Layer spacing, minimum direct gap and energy above the bulk of sheets that contain iodine

The following table holds calculated layer spacing, minimum direct gap and energy above the bulk for 14 sheets that contain iodine. We run all calculations with r2SCAN+D3(BJ) in VASP.

```
crystal,form,layer spacing (Å),minimum direct gap (eV),energy above the bulk (J/m²)
BiTeI,4 layers,7.074,0.777,0.278
Tl2Pt4Bi3I3,2 layers,6.100,0.980,0.455
NbI2O,2 layers,7.446,1.148,0.258
Ag2IBr,3 layers,7.103,1.332,0.259
HgI2,5 layers,6.313,1.604,0.206
BiIO,3 layers,9.257,2.236,0.275
PbI2,3 layers,7.125,2.795,0.170
BiI3,2 layers,7.031,2.853,0.181
YSbI6,2 layers,6.944,2.924,0.178
CdI2,2 layers,6.945,2.971,0.193
LaI3,2 layers,7.072,3.556,0.154
LaIO,2 layers,9.186,3.852,0.270
Mg4I5Br3,2 layers,6.784,4.342,0.187
MgI2,4 layers,6.877,4.627,0.195
```

The layer spacing does not follow the energy above the bulk in any clear way here. The 3 crystals that contain oxygen have a mean layer spacing of 8.630 Å, the others one of 6.852 Å.